### Surface energy, minimum direct gap and ionisation energy of films with (100) faces

Below are 15 films with (100) faces, each with its surface energy, minimum direct gap and ionisation energy as calculated with r2SCAN+D3(BJ)-ATM in the unnamed code.

| crystal | crystal structure | film | surface energy (J/m²) | minimum direct gap (eV) | ionisation energy (eV) |
|---|---|---|---|---|---|
| ZnAlNO(100) | Pca2_1 | 13.7 Å | 1.90 | 2.2 | 5.7 |
| ScHfTaO6(100) | P4_2nm | 4.8 Å | 1.43 | 4.6 | 8.0 |
| BaZrO3(100) | I4/mcm | 6.0 Å | 1.26 | 4.2 | 4.9 |
| SiGeO4(100) | Cmmm | 6.1 Å | 1.25 | 4.2 | 8.6 |
| Li2MgZrO4(100) | I-4m2 | 8.4 Å | 1.17 | 4.3 | 5.5 |
| Ba2ZrO4(100) | I4/mmm | 6.3 Å | 1.16 | 3.0 | 3.7 |
| SrCu2S2(100) | I4/mmm | 11.2 Å | 1.10 | 0.6 | 3.8 |
| AlGa2As3(100) | Imm2 | 10.0 Å | 0.89 | 1.6 | 5.3 |
| MgH2(100) | rutile | 20.1 Å | 0.75 | 4.3 | 6.4 |
| Mg2ZnCd2S5(100) | Imm2 | 6.0 Å | 0.69 | 2.5 | 6.1 |
| BiVO4(100) | I4_1/amd | 7.3 Å | 0.45 | 3.4 | 7.7 |
| CaSO4(100) | Cmcm | 10.5 Å | 0.45 | 6.6 | 7.8 |
| Ag3AsS4(100) | Pmn2_1 | 11.6 Å | 0.44 | 1.4 | 5.9 |
| AgSbS(100) | Pnma | 6.2 Å | 0.39 | 1.1 | 4.9 |
| SrCl2(100) | Pnnm | 6.6 Å | 0.36 | 5.8 | 7.7 |

The ionisation energy and the surface energy vary here without any clear connection. The surface energy ranges from 0.36 J/m² for SrCl2(100) up to 1.90 J/m² for ZnAlNO(100). Mean surface energy: 1.13 J/m² for the 8 crystals that contain oxygen, 0.66 J/m² for all others.